**Calculated values of density of states near the Fermi level and work function across films that contain phosphorus**

The table below lists the density of states near the Fermi level and work function of 16 films that contain phosphorus, calculated with PBEsol in GPAW.

| crystal | crystal structure | film | DOS within 0.2 eV of the Fermi level (states/eV per atom) | work function (eV) |
|---|---|---|---|---|
| Co2PBr(11-20) | P-6m2 | 9.6 Å | 0.81 | 5.24 |
| NbMnP2(10-10) | P-3m1 | 11.3 Å | 0.67 | 4.93 |
| MnP(100) | Pnma | 10.3 Å | 0.80 | 4.91 |
| WP2(100) | Cmc2_1 | 9.5 Å | 0.60 | 4.85 |
| MoP2(010) | Cmc2_1 | 11.1 Å | 0.26 | 4.84 |
| InP(110) | rock salt | 3.9 Å | 0.31 | 4.68 |
| LuCoCuP2(100) | I-4m2 | 3.8 Å | 0.33 | 4.56 |
| NbMnP(010) | Pnma | 7.1 Å | 0.91 | 4.43 |
| BaCu2AsP(101) | – | 8 Å, P at the surface | 0.36 | 4.36 |
| YNi2P2(100) | I4/mmm | 5.7 Å | 0.59 | 4.08 |
| Ti10Ta5Bi3P2(110) | – | 12 Å, P at the surface | 0.92 | 4.07 |
| ZrNbP(001) | Pnma | 8.2 Å | 0.58 | 4.07 |
| Sr3CaCd2P3Br3(110) | – | 9 Å, Cd at the surface | 0.35 | 3.97 |
| LuScPCl(11-20) | R3m | 5.7 Å | 0.66 | 3.11 |
| Ca2P(10-11) | R-3m | 7.1 Å | 0.45 | 2.80 |
| CsMnP(100) | P4/nmm | 5.7 Å | 0.59 | 2.18 |

The highest density of states near the Fermi level in the table belongs to Ti10Ta5Bi3P2(110), at 0.92 states/eV per atom, and the lowest to MoP2(010), at 0.26 states/eV per atom. No clear trend links the work function to the density of states near the Fermi level across this set.

A near-identical work function, 4.93 eV for NbMnP2(10-10) and 4.84 eV for MoP2(010), does not bring a similar density of states near the Fermi level. The values are 0.67 states/eV per atom and 0.26 states/eV per atom. The 4 crystals that contain manganese have a mean density of states near the Fermi level of 0.74 states/eV per atom, compared with 0.52 states/eV per atom for the rest.